### Basal-plane product of resistivity and mean free path, Drude plasma energy and formation energy across a set of crystals that contain rhodium

The table below gives the basal-plane product of resistivity and mean free path, Drude plasma energy and formation energy of 18 crystals that contain rhodium, calculated with r2SCAN in the unnamed plane-wave code. Unlike the other columns, the mean atomic mass needs no calculation, since the formula alone fixes it.

| crystal | structure | basal-plane product of resistivity and mean free path (×10⁻¹⁶ Ω m²) | Drude plasma energy (eV) | mean atomic mass (u) | formation energy (eV/atom) |
|---|---|---|---|---|---|
| TaRhW2 | P4/mmm | 6.65 | 6.13 | 162.9 | 0.0392 |
| RhIr | R-3m | 3.58 | 9.87 | 147.6 | -0.0205 |
| TaCuRhRu | P4mm | 13.32 | 3.97 | 112.1 | -0.3344 |
| Cu2PtRh | P4mm | 6.14 | 5.52 | 106.3 | -0.0211 |
| AgRh2Ru | P3m1 | 5.48 | 5.82 | 103.7 | 0.2156 |
| RhRu | P-3m1 | 4.41 | 7.60 | 102.0 | -0.0106 |
| NbAlRhW | P4mm | 9.34 | 4.16 | 101.7 | -0.2956 |
| RhRu3 | P-6m2 | 4.82 | 7.55 | 101.5 | -0.0094 |
| NbRh | P4/mmm | 5.84 | 7.69 | 97.9 | -0.4539 |
| LaRhGe3 | I4mm | 20.86 | 4.01 | 91.9 | -0.8018 |
| NiRhRu2 | P3m1 | 5.44 | 6.57 | 90.9 | 0.0650 |
| NbAlRh2 | P4/mmm | 8.30 | 6.36 | 81.4 | -0.8389 |
| Cu2Rh | CdI2 type | 6.66 | 6.80 | 76.7 | 0.0406 |
| NbAlCuRh | P4mm | 8.52 | 5.03 | 71.6 | -0.4850 |
| Al2CuRh3 | P4/mmm | 9.41 | 5.12 | 71.0 | -0.7866 |
| Al3NiRh2 | P-3m1 | 9.35 | 5.44 | 57.6 | -0.9527 |
| TiAl2Rh | P4/mmm | 8.84 | 4.95 | 51.2 | -0.6873 |
| Al3Ni2Rh | P-3m1 | 8.32 | 6.29 | 50.2 | -0.7986 |

Compare basal-plane product of resistivity and mean free path and Drude plasma energy and you find that the larger the basal-plane product of resistivity and mean free path, the lower the Drude plasma energy, in most but not all cases. A counterexample is Cu2Rh, which has a larger basal-plane product of resistivity and mean free path than AgRh2Ru (6.66 ×10⁻¹⁶ Ω m² against 5.48 ×10⁻¹⁶ Ω m²) and still a Drude plasma energy that is higher (6.80 eV against 5.82 eV).